**Table of maximum gap near the Fermi level, maximum atomic spin moment and maximum shift of a host atom for strontium vacancies**

For 11 strontium vacancies, this entry gives maximum gap near the Fermi level, maximum atomic spin moment and maximum shift of a host atom as obtained from r2SCAN calculations in the unnamed plane-wave code.

| crystal | crystal structure | defect | max. gap near the Fermi level (eV) | max. spin moment of an atom (μB) | max. shift of a host atom (Å) |
|---|---|---|---|---|---|
| Sr6GaN5 | P6_3/mcm | Sr vacancy, cell of 23 atoms | 0.5 | 0.7 | 0.43 |
| Sr2TiO4 | Immm | Sr vacancy, −0.75% biaxial strain in the (100) plane, cell of 34 atoms | 2.1 | 0.7 | 0.25 |
| Sr3GeO5 | P-43m | Sr vacancy, cell of 35 atoms | 2.6 | 0.9 | 0.39 |
| Sr2ZrTiO6 | I4/m | Sr vacancy, cell of 39 atoms | 3.0 | 0.1 | 0.23 |
| SrMoO4 | I4_1/a | Sr vacancy, cell of 23 atoms | 3.1 | 0.5 | 0.40 |
| Sr4SnO6 | R-3c | Sr vacancy (6-fold site), cell of 43 atoms | 3.6 | 0.1 | 0.18 |
| SrHfO3 | Pnma | Sr vacancy, cell of 39 atoms | 4.6 | 0.2 | 0.36 |
| Sr2HfSnO6 | C2/m | Sr vacancy, cell of 29 atoms | 4.8 | 0.2 | 0.26 |
| SrCl2 | fluorite | Sr vacancy, cell of 23 atoms | 5.8 | 0.2 | 0.08 |
| SrCaF4 | P4/mmm | Sr vacancy, cell of 47 atoms | 7.5 | 0.2 | 0.12 |
| SrCa2F6 | I4/mmm | Sr vacancy, cell of 35 atoms | 7.6 | 0.2 | 0.11 |

- The maximum shift of a host atom and the maximum gap near the Fermi level mostly move in opposite directions in this table.
- Compared with the Sr vacancy in Sr2TiO4, the Sr vacancy in SrMoO4 has a larger maximum shift of a host atom, 0.40 Å against 0.25 Å. Even so, its maximum gap near the Fermi level of 3.1 eV is larger than that of the Sr vacancy in Sr2TiO4, 2.1 eV.
- Also at odds with the tendency is the Sr vacancy in SrHfO3 relative to the Sr vacancy in Sr2ZrTiO6. Its maximum shift of a host atom (0.36 Å) is larger than that of the Sr vacancy in Sr2ZrTiO6 (0.23 Å), and still its maximum gap near the Fermi level (4.6 eV) is larger than the value for the Sr vacancy in Sr2ZrTiO6 (3.0 eV).
- Between the Sr vacancy in SrCl2, at 0.08 Å, and the Sr vacancy in Sr6GaN5, at 0.43 Å, lie all other maximum shifts of a host atom of the table.
- Averaged over the 7 crystals that contain oxygen, the maximum shift of a host atom is 0.30 Å, against 0.18 Å for the rest.